This table holds product of resistivity and mean free path and net spin moment per atom of 11 crystals that contain cobalt, each computed with PBEsol using VASP.

| crystal | resistivity × mean free path (×10⁻¹⁶ Ω m²) | net moment per atom (μB) |
|---|---|---|
| NbCo2Ni (P4/mmm) | 14.0 | 0.2 |
| Al3CoNiIr (P4mm) | 12.7 | 0.1 |
| TiAlCoRh (Pmmm) | 11.9 | 0.1 |
| HfCoSi (half-Heusler) | 11.1 | 0.3 |
| AlCoNi (half-Heusler) | 8.9 | 0.5 |
| Al2Co (CdI2 type) | 8.7 | 0.1 |
| Co2NiCu (P-6m2) | 7.0 | 1.0 |
| CoCu (P4/mmm) | 6.3 | 0.8 |
| Co3Rh (R-3m) | 5.5 | 1.4 |
| CoRh (P4/nmm) | 5.0 | 0.9 |
| CoRu (P4/nmm) | 4.2 | 0.6 |

Of all entries, NbCo2Ni has the largest product of resistivity and mean free path at 14.0 ×10⁻¹⁶ Ω m², while CoRu has the smallest at 4.2 ×10⁻¹⁶ Ω m². The product of resistivity and mean free path tends to fall as the net spin moment per atom rises, with some exceptions. The comparison between Co2NiCu and CoRu breaks the pattern. The net spin moment per atom is 1.0 μB for Co2NiCu and 0.6 μB for CoRu, but the product of resistivity and mean free path of Co2NiCu, 7.0 ×10⁻¹⁶ Ω m², is larger than the 4.2 ×10⁻¹⁶ Ω m² found for CoRu.